### Results for crystals that contain titanium: minimum direct gaps

For 6 crystals that contain titanium, the minimum direct gaps were calculated with AM05 using SIESTA, and the results are given below. These calculations were performed on structures that had already been relaxed at the LDA level. The mean atomic mass listed in the table follows from the formula of each crystal rather than from the computed results.

| crystal | structure | minimum direct gap (eV) | mean atomic mass (u) |
|---|---|---|---|
| La2TiRuO6 | Fm-3m | 0.995 | 52.3 |
| Ba2LiLaTi4O12 | I4/mmm | 1.886 | 40.2 |
| Sr2LiLaTi4O12 | I4/mmm | 1.914 | 35.2 |
| Ca2LiLaTi4O12 | I4/mmm | 1.944 | 30.5 |
| LiLaTi4Pb2O12 | I4/mmm | 1.976 | 47.2 |
| TiO2 | Pbcn | 2.754 | 26.6 |

Crystals with a larger minimum direct gap tend to have a lower mean atomic mass. One deviation is found for LiLaTi4Pb2O12 and Sr2LiLaTi4O12. The minimum direct gap is 1.976 eV for LiLaTi4Pb2O12 and 1.914 eV for Sr2LiLaTi4O12, while the mean atomic mass is 47.2 u and 35.2 u, so the mean atomic mass of LiLaTi4Pb2O12 is higher despite its larger minimum direct gap.

Although the minimum direct gap is almost equal for Ca2LiLaTi4O12 and LiLaTi4Pb2O12, at 1.944 eV and 1.976 eV, the mean atomic mass differs markedly: 30.5 u for Ca2LiLaTi4O12 against 47.2 u for LiLaTi4Pb2O12. Of all entries, TiO2 has the largest minimum direct gap, at 2.754 eV, and La2TiRuO6 the smallest, at 0.995 eV. A steady fall of the minimum direct gap is found along the series Ca2LiLaTi4O12 1.944 eV, Sr2LiLaTi4O12 1.914 eV, Ba2LiLaTi4O12 1.886 eV, in which a single element is replaced by the next one down its group.